The table lists the calculated lattice parameter a and Debye temperature of 12 crystals of the NiAs type. All values were obtained with PBE in CP2K.

```
crystal,a (Å),elastic Debye temperature (K)
SiC,2.8643,1050.7
ZrN,3.2045,646.4
TaN,2.9082,574.1
YN,3.4141,520.1
HfN,3.1447,517.1
HfC,3.2441,468.4
NbAs,3.4106,430.8
SiGe,3.8281,308.9
PtSi,3.7399,294.7
InP,3.8924,242.2
PbS,4.1581,205.2
CdTe,4.3587,116.4
```

The lattice parameter a ranges from 2.8643 Å for SiC to 4.3587 Å for CdTe. Ordering the crystals by lattice parameter a shows that the Debye temperature is generally lower where the lattice parameter a is larger. The tendency does not hold for YN compared with HfC. Although the lattice parameter a of YN is larger, at 3.4141 Å against 3.2441 Å, its Debye temperature of 520.1 K is higher than the 468.4 K of HfC.